Below are 7 crystals that contain sulfur with their density, volume per atom and minimum direct gap. All values were calculated in the unnamed plane-wave code at the r2SCAN0 level.

| crystal | structure | density (g/cm³) | volume per atom (Å³) | minimum direct gap (eV) |
|---|---|---|---|---|
| ZnAg2SnSe3S | Cm | 5.5 | 25.3 | 1.76 |
| ZnAu2SnSe3S | Cm | 7.1 | 24.9 | 1.38 |
| ZnCu2SnSe3S | Cm | 5.4 | 22.2 | 1.75 |
| ZnCuAgSnS4 | I-4 | 4.7 | 21.3 | 2.18 |
| TiZnCuAgS4 | I-4 | 4.2 | 20.3 | 2.98 |
| ZnCuAgGeS4 | I-4 | 4.5 | 20.0 | 2.62 |
| ZnCuAgSiS4 | I-4 | 4.2 | 19.4 | 3.42 |

ZnCuAgSiS4 has the largest minimum direct gap, at 3.42 eV. ZnAu2SnSe3S has the smallest, at 1.38 eV. The density broadly runs against the minimum direct gap: a larger minimum direct gap usually comes with a lower density. Against the trend, ZnAg2SnSe3S has a density of 5.5 g/cm³, higher than the 5.4 g/cm³ of ZnCu2SnSe3S, even though its minimum direct gap of 1.76 eV is larger than the 1.75 eV of ZnCu2SnSe3S.